### Table: formation energy, effective hole mass, minimum direct gap and effective electron mass of crystals that contain aluminium

Calculated formation energy, effective hole mass, minimum direct gap and effective electron mass for 7 crystals that contain aluminium are tabulated here. Method: revPBE+D3(BJ), program: CP2K 2026.2.

```
crystal      structure  formation energy (eV/atom)  hole mass (mₑ)  minimum direct gap (eV)  electron mass (mₑ)
AlGa2InS6           R3                       -0.87            0.64                      1.3                 0.1
Al2AsP             R3m                       -0.45            0.30                      2.3                 0.3
Al3B2As3P2        Imm2                       -0.12            0.29                      0.4                 0.4
Al3Ga2As3P2       Imm2                       -0.40            0.24                      1.5                 0.2
Al3In2As3P2       Imm2                       -0.30            0.22                      1.4                 0.1
AlIn6P7            R3m                       -0.19            0.18                      0.9                 0.1
Al2InSb2As        P3m1                       -0.08            0.13                      0.5                 0.1
```

In most cases a larger minimum direct gap comes with a lower formation energy. Not every pair follows this. For Al3Ga2As3P2 the minimum direct gap is 1.5 eV, for AlGa2InS6 it is 1.3 eV, yet the formation energy of Al3Ga2As3P2, at -0.40 eV/atom, is higher than the -0.87 eV/atom of AlGa2InS6.